**Surface energy and work function of films with (010) faces**

Here we compare 6 films with (010) faces by their surface energy and work function. Every value comes from an r2SCAN calculation in the unnamed code.

| crystal | crystal structure | film | surface energy (J/m²) | work function (eV) |
|---|---|---|---|---|
| Hf2NbVN4(010) | Cm | 6.2 Å | 2.676 | 3.5 |
| TiAl4Co(010) | Amm2 | 3.9 Å | 1.596 | 4.3 |
| NiPdGe2(010) | P2_1/m | 3.5 Å | 1.149 | 5.0 |
| WMoSi2Ge2(010) | Amm2 | 4.6 Å | 1.964 | 4.4 |
| UReB4(010) | Cmmm | 4.6 Å | 2.836 | 3.2 |
| NiCuAgSn(010) | P2_1/m | 4.3 Å | 0.962 | 4.4 |

Sort the crystals by work function, and their surface energies mostly run the other way. Compare NiPdGe2(010) with NiCuAgSn(010). The work function is larger for NiPdGe2(010), 5.0 eV against 4.4 eV, and still the surface energy of NiPdGe2(010) is higher: 1.149 J/m² against 0.962 J/m². No crystal here has a surface energy above that of UReB4(010), 2.836 J/m², and none falls below that of NiCuAgSn(010), 0.962 J/m².